Collected here are 12 films with (100) faces together with their minimum direct gap and ionisation energy, as calculated in GPAW 26.7.0 with PBE.

```
crystal,crystal structure,film,minimum direct gap (eV),ionisation energy (eV)
KAlF4(100),I-4m2,14.6 Å,6.19,8.9
ScGaO3(100),C2/m,12.7 Å,3.37,6.6
MgSiO3(100),C2/m,15.6 Å,3.21,6.6
Sr2HfSnO6(100),I4/m,8.7 Å,2.48,5.9
Cd4PbSe5(100),Imm2,4.4 Å,2.10,5.7
Si2Ge(100),I-4m2,"3.9 Å, H-capped",2.08,5.1
InBiO3(100),Pnma,9.1 Å,1.83,5.8
ZnAg2SiSe4(100),I-4,9.0 Å,1.54,5.6
Si3Sn(100),Pmma,"6.0 Å, H-capped",0.94,4.6
YInN2(100),P4/nmm,3.4 Å,0.72,4.1
BaGaCuP2(100),I-4m2,4.0 Å,0.53,3.9
Ag2IBr(100),P4/nmm,6.4 Å,0.51,5.3
```

Among these crystals, Ag2IBr(100) has the smallest minimum direct gap, 0.51 eV, and KAlF4(100) the largest, 6.19 eV. The ionisation energy and the minimum direct gap largely go together: a higher ionisation energy usually comes with a larger minimum direct gap. ZnAg2SiSe4(100) and Si2Ge(100) provide a counterexample. The ionisation energy of ZnAg2SiSe4(100) is higher (5.6 eV against 5.1 eV), but the minimum direct gap of ZnAg2SiSe4(100) is smaller (1.54 eV against 2.08 eV). Ag2IBr(100) and Si3Sn(100) also go against the tendency. With 5.3 eV for Ag2IBr(100) and 4.6 eV for Si3Sn(100), Ag2IBr(100) has the higher ionisation energy, and yet its minimum direct gap of 0.51 eV is smaller than that of Si3Sn(100) at 0.94 eV.